## Lattice parameter b, volume per atom and band gap across a set of crystals of space group Pm that contain nitrogen

Using Quantum ESPRESSO 7.5 with PBE, the lattice parameter b, volume per atom and band gap were calculated for 13 crystals of space group Pm that contain nitrogen, and the results are gathered in the table. As a rule, volumes from PBE come out a little larger than measured, which makes the densities a little too low. Calculations of this kind do not tell us whether all of these crystals can actually be made, and some of them exist only on paper.

```json
[
  {"crystal": "Ta2Nb4C3N3", "b (Å)": 3.011, "volume per atom (Å³)": 11.23, "band gap (eV)": 0.0},
  {"crystal": "TaNb2CN2", "b (Å)": 2.927, "volume per atom (Å³)": 11.77, "band gap (eV)": 0.0},
  {"crystal": "Ti2Mo2CN", "b (Å)": 2.975, "volume per atom (Å³)": 12.33, "band gap (eV)": 0.0},
  {"crystal": "GaInAsN", "b (Å)": 3.706, "volume per atom (Å³)": 19.20, "band gap (eV)": 0.0},
  {"crystal": "Ta3Nb3C4N2", "b (Å)": 2.962, "volume per atom (Å³)": 12.01, "band gap (eV)": 0.0},
  {"crystal": "Al4SbAs2N", "b (Å)": 3.851, "volume per atom (Å³)": 20.74, "band gap (eV)": 0.0},
  {"crystal": "Ga4SbAs2N", "b (Å)": 3.922, "volume per atom (Å³)": 21.57, "band gap (eV)": 0.0},
  {"crystal": "In4SbAs2N", "b (Å)": 4.208, "volume per atom (Å³)": 26.98, "band gap (eV)": 0.0},
  {"crystal": "GaInN2", "b (Å)": 3.388, "volume per atom (Å³)": 13.80, "band gap (eV)": 0.3},
  {"crystal": "AlInB2N4", "b (Å)": 2.763, "volume per atom (Å³)": 10.48, "band gap (eV)": 0.8},
  {"crystal": "Sc3GaN4", "b (Å)": 3.617, "volume per atom (Å³)": 13.03, "band gap (eV)": 1.2},
  {"crystal": "Nb3AlGa2N8", "b (Å)": 3.328, "volume per atom (Å³)": 14.15, "band gap (eV)": 1.6},
  {"crystal": "ZrSi4GeN8", "b (Å)": 3.031, "volume per atom (Å³)": 12.03, "band gap (eV)": 2.5}
]
```

Among these crystals, In4SbAs2N has the largest lattice parameter b at 4.208 Å, while AlInB2N4 has the smallest at 2.763 Å. There is a general trend for the volume per atom to be larger where the lattice parameter b is larger. Ta2Nb4C3N3 does not fit this tendency: its lattice parameter b is larger than that of Ta3Nb3C4N2 (3.011 Å against 2.962 Å), yet its volume per atom is smaller (11.23 Å³ against 12.01 Å³).